The table below lists the band gaps of 9 crystals that contain indium, calculated with PBE in GPAW 26.7.0. Before these calculations, the structures were relaxed with a different method, PBEsol. Unlike the other columns, the mean atomic mass is taken from the formula rather than from any calculation.

<table>
<tr><th>crystal</th><th>structure</th><th>mean atomic mass (u)</th><th>band gap (eV)</th></tr>
<tr><td>Ga2In3Sb5</td><td>C2</td><td>109.27</td><td>0.00</td></tr>
<tr><td>In2Ag3Au2Pd3</td><td>Pm</td><td>126.65</td><td>0.00</td></tr>
<tr><td>In4SbAs3</td><td>Pc</td><td>100.73</td><td>0.00</td></tr>
<tr><td>In4SbAs2P</td><td>P-42m</td><td>95.23</td><td>0.00</td></tr>
<tr><td>Al4InSb2As3</td><td>R3m</td><td>69.10</td><td>0.45</td></tr>
<tr><td>In7AsP6</td><td>Cm</td><td>76.04</td><td>0.49</td></tr>
<tr><td>GaIn5P6</td><td>P3m1</td><td>69.14</td><td>0.55</td></tr>
<tr><td>InBiO3</td><td>R-3</td><td>74.36</td><td>1.65</td></tr>
<tr><td>LaInO3</td><td>cubic perovskite</td><td>60.35</td><td>2.00</td></tr>
</table>

The mean atomic mass and the band gap broadly move in opposite directions. Crystals with a higher mean atomic mass mostly have a smaller band gap. One departure from the trend: InBiO3 has a higher mean atomic mass than Al4InSb2As3 (74.36 u versus 69.10 u), while its band gap is larger (1.65 eV versus 0.45 eV). Averaged over the 4 crystals that contain antimony, the band gap is 0.11 eV. For the rest of the table the mean is 0.94 eV.

It should be kept in mind that such calculations do not show whether every one of these crystals can be made. Some are known only as hypothetical structures.